## Band gaps of crystals of three elements

Below you will find 14 crystals of three elements, together with their band gaps. These numbers were calculated using VASP 6.6.1 and HSE12s. The crystal structures used here had already been relaxed with r2SCAN+D3(BJ), which is a different method. Bear in mind that the mean atomic mass needs no calculation of this kind, since it comes straight from the formula.

| crystal | structure | mean atomic mass (u) | band gap (eV) |
|---|---|---|---|
| SnPbO2 | P4mm | 89.48 | 0.99 |
| TiTeSe2 | Pm | 83.35 | 0.00 |
| SnPbO2 | Pmm2 | 89.48 | 0.49 |
| Hf2NbTe6 | P-31m | 135.05 | 0.00 |
| In2TeSe | P-3m1 | 109.05 | 0.95 |
| As3PSe6 | Pm | 72.96 | 0.53 |
| Ga2TeSe | P-3m1 | 86.50 | 1.39 |
| As3PTe6 | Pm | 102.13 | 0.30 |
| C4S3N5 | P-1 | 17.85 | 0.00 |
| HfNb2Te6 | P-31m | 125.54 | 0.00 |
| AsPTe3 | P2/m | 97.74 | 0.31 |
| SiSbTe3 | R-3 | 106.53 | 0.91 |
| WMoS4 | Cm | 68.01 | 1.36 |
| W2TeS3 | C2/m | 98.58 | 1.06 |

Knowing the band gap of a crystal in this table tells us little about its mean atomic mass.